The table below gives calculated density and volume per atom for 6 crystals of two elements, obtained with PBE as implemented in VASP 6.6.1. Mean atomic masses are included for reference and are derived from the formulae, not from the calculations. Users should expect the PBE volumes to be slightly larger than measured, and the densities therefore slightly too low.

| crystal | structure | mean atomic mass (u) | density (g/cm³) | volume per atom (Å³) |
|---|---|---|---|---|
| Fe2O | Pn-3m | 42.56 | 5.42 | 13.1 |
| Be2Se3 | P-4m2 | 50.99 | 4.13 | 20.5 |
| CuGe | CsCl type | 68.09 | 7.35 | 15.4 |
| KI | rock salt | 83.00 | 2.97 | 46.4 |
| CsIn2 | fluorite | 120.85 | 3.93 | 51.1 |
| YW | P4/mmm | 136.37 | 10.74 | 21.1 |

Sorting the table by volume per atom shows that the mean atomic mass is mostly higher where the volume per atom is larger, though not in every case. The trend does not hold for Be2Se3 and CuGe. Although Be2Se3 has the larger volume per atom of the two (20.5 Å³ versus 15.4 Å³), its mean atomic mass of 50.99 u is lower than that of CuGe (68.09 u). At 51.1 Å³, the volume per atom of CsIn2 is the largest in the table, whereas that of Fe2O, at 13.1 Å³, is the smallest.